The values in the table are computed ones: the distance to the site's neighbours and change in volume per atom of 18 point defects in crystals that contain platinum, from PBE runs in the unnamed plane-wave code.

| crystal | crystal structure | defect | mean distance to neighbours (Å) | change in volume (%) |
|---|---|---|---|---|
| Fe3Co5Pt2 | P4/mmm | Ni-doped, cell of 40 atoms | 2.47 | 0.1 |
| NiPdPt2Si4 | Pm | Cu-doped, cell of 32 atoms | 2.63 | 0.7 |
| CoPtSiGe | Pm | 12.5% Ga | 2.63 | 0.7 |
| NiPd2Pt5Si8 | Pm | 6.25% Ga | 2.63 | 0.4 |
| Cs2PtCl6 | Fm-3m | Te-doped, cell of 36 atoms | 2.64 | 0.8 |
| AlPt | P2_13 | 25% Ga | 2.64 | 0.8 |
| Ni2PdPtSi4 | Pm | Au-doped, cell of 32 atoms | 2.65 | 0.8 |
| Fe2NiPt | P2/m | Al-doped, cell of 32 atoms | 2.65 | 0.2 |
| Fe2Ni2PdPt3 | Cmmm | 12.5% Co | 2.68 | -0.3 |
| AuPtSn2 | P-3m1 | Al-doped, cell of 36 atoms | 2.69 | -1.1 |
| YPtSb | half-Heusler | Sc-doped, cell of 24 atoms | 2.76 | -1.2 |
| Al2CoPt | P4/mmm | Zn-doped, cell of 32 atoms | 2.79 | -0.1 |
| Pt8Si5Ge3 | Pm | Sb-doped, cell of 32 atoms | 2.82 | 1.8 |
| PtTeSe | P3m1 | Sb-doped, cell of 27 atoms | 2.89 | 3.3 |
| PtBi2 | Pa-3 | 12.5% Ag | 2.92 | 1.3 |
| LuScPt2Bi2 | R3m | Zn-doped, cell of 24 atoms | 2.93 | 1.3 |
| Zr4Pd3PtSi4 | Pm | V-doped, cell of 24 atoms | 3.02 | -1.7 |
| HfPtSi | Pnma | Ti-doped, cell of 24 atoms | 3.03 | -0.9 |

For this set of crystals there is no obvious connection between the change in volume per atom and the distance to the site's neighbours. Of the crystals in the table, 3 contain iron. Their mean distance to the site's neighbours is 2.60 Å, while the others have a mean of 2.78 Å. Ti-doped HfPtSi has the largest distance to the site's neighbours in the table, at 3.03 Å, and Ni-doped Fe3Co5Pt2 has the smallest distance to the site's neighbours, at 2.47 Å.